**Computed effective electron mass and band gap for crystals that contain calcium**

The table below lists the effective electron mass and band gap of 12 crystals that contain calcium, as calculated with LDA in SIESTA. Before the present calculations, PBEsol had been used to relax the crystal structures.

| crystal | structure | electron mass (mₑ) | band gap (eV) |
|---|---|---|---|
| Ca4PdO6 | R-3c | 1.69 | 1.770 |
| CaLiAlF6 | P-31c | 0.57 | 7.542 |
| CaLi2PbO4 | I-42m | 0.55 | 1.586 |
| Ca2MgBi2H4O10 | P-1 | 0.50 | 1.321 |
| Ba2CaZr3O9 | Cmmm | 0.48 | 3.061 |
| Ba2SrCaZr4O12 | I4/mmm | 0.47 | 3.091 |
| Ca2MgAs2H4O10 | P-1 | 0.46 | 3.802 |
| Ba2CaHf3O9 | Cmmm | 0.46 | 3.435 |
| BaCaHf2O6 | P4/mmm | 0.45 | 3.473 |
| Ca2MgSb2H4O10 | P-1 | 0.45 | 2.678 |
| Ca3BN3 | P4/mmm | 0.36 | 0.506 |
| Ca2YInSe5 | Cmc2_1 | 0.21 | 1.268 |

Within this set of crystals, the band gap gives no reliable indication of the effective electron mass. For the series Ca2MgAs2H4O10 0.46 mₑ, Ca2MgSb2H4O10 0.45 mₑ, Ca2MgBi2H4O10 0.50 mₑ, which changes one element down a group, the effective electron mass shows no steady trend. Of the crystals in the table, Ca4PdO6 has the largest effective electron mass, at 1.69 mₑ, and Ca2YInSe5 the smallest, at 0.21 mₑ.